**Comparing lattice parameter c and density of states near the Fermi level across crystals with the rutile structure**

The following table covers 6 crystals with the rutile structure. It shows their calculated lattice parameter c and density of states near the Fermi level, obtained with AM05 in VASP 6.6.1.

\begin{tabular}{lrr}
\hline
crystal & c (Å) & DOS within 0.2 eV of the Fermi level (states/eV per atom) \\
\hline
WO2 & 2.669 & 0.3 \\
RuO2 & 3.087 & 0.6 \\
NbO2 & 2.904 & 0.5 \\
VO2 & 2.809 & 0.5 \\
TiSe2 & 3.462 & 0.2 \\
CoGe2 & 3.053 & 0.5 \\
\hline
\end{tabular}

The density of states near the Fermi level and the lattice parameter c show no clear relation in this table. RuO2 has the highest density of states near the Fermi level in the table, 0.6 states/eV per atom. At the other end, TiSe2 has the lowest density of states near the Fermi level, 0.2 states/eV per atom.